### Crystals of space group P4/nmm that contain oxygen: density of states near the Fermi level and lattice parameter a

Calculated with LDA in SIESTA, the density of states near the Fermi level and lattice parameter a of 6 crystals of space group P4/nmm that contain oxygen are collected in the table below.

```
crystal,DOS within 0.2 eV of the Fermi level (states/eV per atom),a (Å)
CuSnO2,0.386,3.76
SnO,0.059,3.81
Sb2POF,0.138,3.85
ZnSbAsO,0.122,3.88
Sb2PClO,0.168,3.89
Sb2PBrO,0.177,3.90
```

Across this set, the lattice parameter a does not follow the density of states near the Fermi level in any clear way. The highest density of states near the Fermi level in the table belongs to CuSnO2 (0.386 states/eV per atom), the lowest to SnO (0.059 states/eV per atom).